The table below lists the substitution energy and maximum gap near the Fermi level of 11 point defects in crystals that contain aluminium, calculated with PBEsol in GPAW 26.7.0.

| crystal | crystal structure | defect | substitution energy (eV) | max. gap near the Fermi level (eV) |
|---|---|---|---|---|
| Al2InAsP2 | P3m1 | S-doped, cell of 24 atoms | 0.16 | 0.354 |
| ScAl3In2N6 | P3m1 | Sn-doped, cell of 36 atoms | 0.39 | 0.703 |
| Ga3AlAs4 | P-4m2 | Hg-doped, +1% biaxial strain in the (001) plane, cell of 32 atoms | 1.40 | 0.436 |
| AlGa2As3 | P3m1 | Ge-doped, cell of 24 atoms | 1.55 | 0.483 |
| Al2SbAs | P3m1 | Sn-doped, cell of 36 atoms | 1.58 | 0.339 |
| Al3InP4 | P-4m2 | Pb-doped, cell of 32 atoms | 1.62 | 0.871 |
| AlInCdO4 | R3m | Pb-doped, +1.5% biaxial strain in the (0001) plane, cell of 28 atoms | 2.10 | 0.548 |
| MgAl2S4 | Pnma | Ge-doped, cell of 28 atoms | 2.79 | 1.728 |
| Al2InN3 | P6_3mc | C-doped, cell of 36 atoms | 3.65 | 0.878 |
| InAlN2 | Cm | C-doped, cell of 36 atoms | 4.03 | 0.610 |
| RbKAl2F8 | Cmmm | Si-doped, cell of 24 atoms | 5.46 | 6.294 |

In most cases, a crystal with a higher substitution energy also has a larger maximum gap near the Fermi level, though this should be read as a tendency rather than a strict rule. Sn-doped Al2SbAs is one case that doesn't fit. Its substitution energy of 1.58 eV is higher than the 0.39 eV of Sn-doped ScAl3In2N6. Its maximum gap near the Fermi level of 0.339 eV is smaller than the 0.703 eV of Sn-doped ScAl3In2N6. The maximum gap near the Fermi level is largest for Si-doped RbKAl2F8, where it reaches 6.294 eV, and smallest for Sn-doped Al2SbAs, where it comes to 0.339 eV.